The mean nearest-neighbour distance and surface energy of 6 films with (0001) faces were computed at the MEAM level with LAMMPS. The table below gives the results.

| crystal | crystal structure | film | mean nearest-neighbour distance (Å) | surface energy (J/m²) |
|---|---|---|---|---|
| Ir(0001) | hcp | 6.7 Å | 2.711 | 2.751 |
| Rh(0001) | hcp | 6.6 Å | 2.682 | 2.529 |
| Ni(0001) | hcp | 4.1 Å | 2.486 | 1.599 |
| Pd(0001) | P6_3/mmc | 15.8 Å | 2.741 | 1.395 |
| Ag(0001) | hcp | 7.2 Å | 2.844 | 0.825 |
| Pb(0001) | hcp | 8.9 Å | 3.434 | 0.356 |

In general, the mean nearest-neighbour distance was smaller where the surface energy was higher. Against this, Ir(0001) had a higher surface energy than Ni(0001) (2.751 J/m² and 1.599 J/m²), while its mean nearest-neighbour distance was larger (2.711 Å and 2.486 Å). The mean nearest-neighbour distance was largest for Pb(0001), with 3.434 Å, and smallest for Ni(0001), with 2.486 Å.